The table lists the lattice parameter a and formation energy of 13 crystals of space group I-4m2 that contain carbon, calculated with LDA in VASP. Unlike the calculated columns, the mean atomic mass comes from the formula.

| crystal | a (Å) | mean atomic mass (u) | formation energy (eV/atom) |
|---|---|---|---|
| Si2Pb3C | 4.1226 | 115 | 0.9033 |
| GeSn3C2 | 3.2660 | 75 | 0.5969 |
| SiC | 2.9477 | 20 | 0.4000 |
| WMoC | 4.2558 | 97 | -0.0945 |
| Si4GeC5 | 3.1016 | 25 | -0.1203 |
| VWC | 4.1505 | 82 | -0.2140 |
| VMoC | 4.1362 | 53 | -0.2444 |
| NbVC | 4.2301 | 52 | -0.2947 |
| TiWC | 4.2045 | 81 | -0.4191 |
| Hf2Ti2CN | 4.3004 | 80 | -1.0860 |
| Hf4CN | 4.4465 | 123 | -1.1051 |
| Ti4CN | 4.1312 | 36 | -1.1346 |
| TiNbCN | 4.3167 | 42 | -1.3365 |

In most cases, the higher the formation energy, the smaller the lattice parameter a. Compared with Ti4CN, WMoC has a higher formation energy (-0.0945 eV/atom versus -1.1346 eV/atom) and yet a larger lattice parameter a (4.2558 Å versus 4.1312 Å). The mean formation energy is -1.1656 eV/atom among the 4 crystals that contain nitrogen and 0.0570 eV/atom among the rest. The highest formation energy in the table belongs to Si2Pb3C (0.9033 eV/atom), the lowest formation energy to TiNbCN (-1.3365 eV/atom).